# Calculated Debye temperature and elastic constant C44 for crystals of space group P3m1

Here you find calculated Debye temperature and elastic constant C44 for 15 crystals of space group P3m1. The method is PBEsol, and the program is the unnamed code. The column with mean atomic mass is not a result of the calculations. It follows directly from the formula.

| crystal | elastic Debye temperature (K) | C44 (GPa) | mean atomic mass (u) |
|---|---|---|---|
| GaB2P3 | 672 | 78.9 | 31 |
| WSiN2 | 549 | 154.1 | 60 |
| HfWCN | 542 | 165.6 | 97 |
| ZrHf3Al2C2 | 450 | 105.2 | 88 |
| Al2In4PN5 | 414 | 42.8 | 51 |
| FeCoNi | 408 | 50.5 | 58 |
| RuWN2 | 407 | 58.2 | 78 |
| Y3AlN4 | 353 | 64.7 | 44 |
| CuAgRhIr | 337 | 51.3 | 117 |
| Al2InSbP2 | 333 | 28.6 | 59 |
| In3AsPN | 255 | 24.7 | 77 |
| GaIn5SbAs5 | 233 | 21.0 | 95 |
| BeCd2Se3 | 216 | 16.7 | 78 |
| MgCd3Se2S2 | 211 | 13.9 | 73 |
| Cd2TeSe | 166 | 11.8 | 108 |

The Debye temperature spans from 166 K for Cd2TeSe to 672 K for GaB2P3. As a rule, a higher Debye temperature comes with a higher elastic constant C44. There may be exceptions.

Not all crystals follow it. Al2In4PN5 has a higher Debye temperature than Y3AlN4, 414 K versus 353 K. Its elastic constant C44, however, is lower: 42.8 GPa versus 64.7 GPa. Compare GaB2P3 with HfWCN as well. The Debye temperature is 672 K for GaB2P3 and 542 K for HfWCN. So GaB2P3 has the higher Debye temperature. But the elastic constant C44 of GaB2P3 (78.9 GPa) is lower than that of HfWCN (165.6 GPa). This is a further exception. Of the crystals listed, 3 contain selenium. Their Debye temperature averages 198 K, against 413 K for the others.